For this exercise we computed the minimum direct gaps of 7 crystals of 5 elements with evGW0@PBEsol, using VASP, and collected the results in the following table. The crystal structures used here had been relaxed beforehand with HSE06. The mean atomic mass in the table is not a result of the calculations, since it follows directly from the chemical formula.

```
crystal	structure	minimum direct gap (eV)	mean atomic mass (u)
Al3Ga3Sb2As3P	Cm	1.660	65.8
ZnGa2CdCu2S6	P1	1.302	53.1
Na2InH4IO4	P4/nmm	5.659	29.6
Al3B3SbP2N3	P31m	1.406	28.3
Na2InH4BrO4	P4/nmm	6.148	25.7
Na2InH4ClO4	P4/nmm	6.627	22.0
Na2InH4O4F	P4/nmm	6.604	20.7
```

If you plot the mean atomic mass against the minimum direct gap, most points follow a falling trend, so a larger minimum direct gap usually means a lower mean atomic mass. Not every pair follows the trend. Compare Al3Ga3Sb2As3P and ZnGa2CdCu2S6: the minimum direct gap is 1.660 eV for Al3Ga3Sb2As3P and 1.302 eV for ZnGa2CdCu2S6, while the mean atomic mass is 65.8 u and 53.1 u, so here the mean atomic mass is higher for the crystal whose minimum direct gap is larger. As for the minimum direct gap, the two ends of the range are marked by Na2InH4ClO4 with 6.627 eV and by ZnGa2CdCu2S6 with 1.302 eV.